This table gathers calculated ionisation energy, electron affinity and minimum direct gap for 15 films that contain magnesium. The calculations were done in VASP with LAK. The geometries were not relaxed in this step, but earlier with PBEsol.

| crystal | crystal structure | film | ionisation energy (eV) | electron affinity (eV) | minimum direct gap (eV) |
|---|---|---|---|---|---|
| Mg2TeSe(11-20) | – | 9 Å, Se at the surface | 6.43 | 2.937 | 3.496 |
| MgZnGe3O8(100) | – | 10 Å, Zn at the surface | 7.13 | 3.244 | 3.885 |
| MgTe(10-10) | wurtzite | 11.9 Å | 6.12 | 2.876 | 3.240 |
| MgGeN2(11-20) | P3m1 | 9.6 Å | 5.09 | 3.705 | 1.387 |
| Mg3P2(10-11) | P-3m1 | 12.5 Å | 5.89 | 3.925 | 1.963 |
| Mg3ZnSnO5(100) | – | 9 Å, Sn at the surface | 5.42 | 4.335 | 1.373 |
| MgSnN2(11-20) | P3m1 | 5.1 Å | 5.35 | 4.756 | 0.597 |
| Mg2AsCl(11-20) | R3m | 4.4 Å | 5.58 | 3.539 | 2.284 |
| MgZn2CdTe4(010) | Cm | 11.0 Å | 5.54 | 3.183 | 2.358 |
| MgCd4Te2Se3(11-20) | R3m | 4.4 Å | 5.88 | 3.381 | 2.502 |
| MgPbO2(100) | P4/nmm | 8.0 Å | 5.04 | 2.910 | 2.136 |
| CaMgTe2(11-20) | P3m1 | 4.7 Å | 5.70 | 2.757 | 3.131 |
| MgV2O6(110) | C2/m | 6.5 Å | 7.89 | 4.888 | 3.004 |
| MgZnNF(11-20) | P-6m2 | 7.0 Å | 4.73 | 3.037 | 1.829 |
| MgZnCd3Te5(11-20) | R3m | 4.5 Å | 5.62 | 3.067 | 2.548 |

The minimum direct gap spans from 0.597 eV for MgSnN2(11-20) to 3.885 eV for MgZnGe3O8(100). Crystals with a higher ionisation energy mostly have a larger minimum direct gap as well. The tendency does not hold everywhere. Compare Mg3P2(10-11) and MgZn2CdTe4(010): the ionisation energy is 5.89 eV for Mg3P2(10-11) and 5.54 eV for MgZn2CdTe4(010), while the minimum direct gap is 1.963 eV for Mg3P2(10-11) and 2.358 eV for MgZn2CdTe4(010), so the minimum direct gap of Mg3P2(10-11) is smaller. Taking only the 3 crystals that contain nitrogen, we get a mean minimum direct gap of 1.271 eV. The other crystals give 2.660 eV.